**Computed transverse speed of sound, longitudinal speed of sound and Young's modulus for crystals of space group Fm-3m**

Here we look at 10 crystals of space group Fm-3m. For each one, the transverse speed of sound, longitudinal speed of sound and Young's modulus were computed with PET-OMat-S, using UPET, and the results are collected in the table.

```
crystal     transverse speed of sound (km/s)  longitudinal speed of sound (km/s)  Young's modulus (GPa)
CoNi7                                    3.2                               5.962                    246
MnFeCo6                                  3.0                               4.879                    185
Ca2CoWO6                                 3.4                               6.458                    169
Fe3Ni                                    2.7                               5.441                    163
SrRu2PbO6                                2.7                               5.459                    152
InPd6Sn                                  2.0                               4.291                    124
CrAu7                                    1.1                               2.566                     54
Rb2KScF6                                 2.1                               3.982                     36
Cs2CuPbBr6                               1.2                               2.631                     20
K2ReCl6                                  1.3                               2.452                     14
```

In this table, longitudinal speed of sound and Young's modulus tend to move in the same direction, with a higher longitudinal speed of sound in most cases pairing with a higher Young's modulus. The trend breaks for SrRu2PbO6 and MnFeCo6: SrRu2PbO6 has a higher longitudinal speed of sound (5.459 km/s, against 4.879 km/s for MnFeCo6), but the Young's modulus of SrRu2PbO6 is lower, at 152 GPa against 185 GPa.